We calculate the band gaps of 13 crystals that contain sodium with HSEsol in VASP 6.6.1 and collect the values in the table below. The structures come from a prior relaxation with PBEsol. Unlike the other columns, the mean atomic mass follows directly from the formula.

```
crystal,mean atomic mass (u),band gap (eV)
NaAuSe (P6_3/mmc),99.64,0.000
KNaI2 (R-3m),78.97,4.726
Cs2NaSbCl6 (Fm-3m),62.33,3.839
Na2PtC2 (P-3m1),53.02,0.770
Na6BiP (P-6m2),47.24,0.331
NaYSO (Pmm2),39.99,2.907
NaLiTaNbO6 (R3),39.98,4.640
NaZnP (P4/nmm),39.78,1.746
Na3Cu5O4 (Cm),37.56,2.241
NaNb2CuO6 (R3),36.83,2.030
Na3As (Fm-3m),35.97,0.815
Na2SrV4O12 (P4/nbm),27.86,4.428
Na4SrCaV8O24 (P422),26.61,4.337
```

KNaI2 has the largest band gap in the table, 4.726 eV, and NaAuSe the smallest, 0.000 eV. Sorting by the band gap leaves the mean atomic mass without any clear pattern. KNaI2 and NaLiTaNbO6 match closely in band gap, 4.726 eV against 4.640 eV, but not in mean atomic mass, 78.97 u against 39.98 u.